The values in the following table are the density, effective hole mass and effective electron mass of 8 crystals of space group P2. I obtained them from r2SCAN calculations carried out in VASP.

```
crystal     density (g/cm³)  hole mass (mₑ)  electron mass (mₑ)
In8As5P3              5.247             0.1                0.03
AlGa5SbAs5            5.083             0.1                0.06
Ga8As5P3              4.892             0.2                0.08
Al8As5P3              3.234             0.3                0.31
Lu2TaNbO8             8.759             1.8                4.36
Y2TaNbO8              6.542             1.8                3.78
ScTa2AlO8             7.141             1.9                1.84
LuScNb2O8             6.137             2.3                2.08
```

Of the crystals listed, Lu2TaNbO8 has the highest density, 8.759 g/cm³, and Al8As5P3 the lowest, 3.234 g/cm³. I see a general tendency for the density to be higher in crystals whose effective electron mass is larger. Al8As5P3 has a larger effective electron mass than In8As5P3 (0.31 mₑ against 0.03 mₑ), yet its density is lower: 3.234 g/cm³ against 5.247 g/cm³. In the series Al8As5P3 3.234 g/cm³, Ga8As5P3 4.892 g/cm³, In8As5P3 5.247 g/cm³ a single element is replaced by the next one down its group each time, and each replacement raises the density.